All values of net spin moment per atom and work function in this table come from PBEsol calculations performed with GPAW on 13 films that contain copper.

```
crystal            crystal structure                     film  net moment per atom (μB)  work function (eV)
CeCuSb2(100)                  P4/nmm                    4.3 Å                      0.21                3.86
VCuTeO(100)                   P4/nmm                    5.4 Å                      0.54                3.98
TiAlCuIr(110)                      –   8 Å, Ti at the surface                      0.03                4.25
Mn2CuSn(100)                    Ama2                    8.6 Å                      1.37                4.48
AlCoCu3(001)                       –  10 Å, Co at the surface                      0.23                4.64
Co5Cu2(110)                        –   9 Å, Cu at the surface                      1.15                4.67
NiCu(001)                     P4/nmm                   14.1 Å                      0.19                4.74
CoCu(100)                     P4/nmm                    7.1 Å                      0.84                4.82
Ni2Cu3(001)                     C2/m                   15.9 Å                      0.08                4.82
Co2NiCu(100)                  I4/mmm                    5.1 Å                      1.08                4.84
Al6Co5Ni4Cu5(110)                  –  10 Å, Ni at the surface                      0.26                4.96
CoNi2Cu2Ir(100)                    –  12 Å, Ir at the surface                      0.43                5.72
MgZn2CuO4(010)                     –  11 Å, Cu at the surface                      0.08                6.03
```

The smallest work function is found for CeCuSb2(100) (3.86 eV), the largest work function for MgZn2CuO4(010) (6.03 eV). For these entries, knowing the net spin moment per atom does not allow the work function to be judged in any clear way.